### Crystals of space group R-3m that contain germanium compared by minimum direct gaps

Below are minimum direct gaps of 6 crystals of space group R-3m that contain germanium. None of the values is measured. They were computed in SIESTA with PBEsol. Structure relaxation used a different method: PBE. Mean atomic mass comes from the chemical formula, not from the calculations.

| crystal | minimum direct gap (eV) | mean atomic mass (u) |
|---|---|---|
| Ge2TeSe | 0.3 | 87.96 |
| Si4Ge | 1.2 | 36.99 |
| SiGeO4 | 3.8 | 27.45 |
| Ge5SnN8 | 1.0 | 42.42 |
| SiGe | 0.4 | 50.36 |
| Ge3Sn3N8 | 0.2 | 49.01 |

The minimum direct gap and the mean atomic mass tend to move in opposite directions. Crystals with a larger minimum direct gap mostly have a lower mean atomic mass. The trend fails for Ge2TeSe and Ge3Sn3N8. By minimum direct gap, Ge2TeSe is ahead: 0.3 eV against 0.2 eV. By mean atomic mass, the result is higher for Ge2TeSe: 87.96 u against 49.01 u.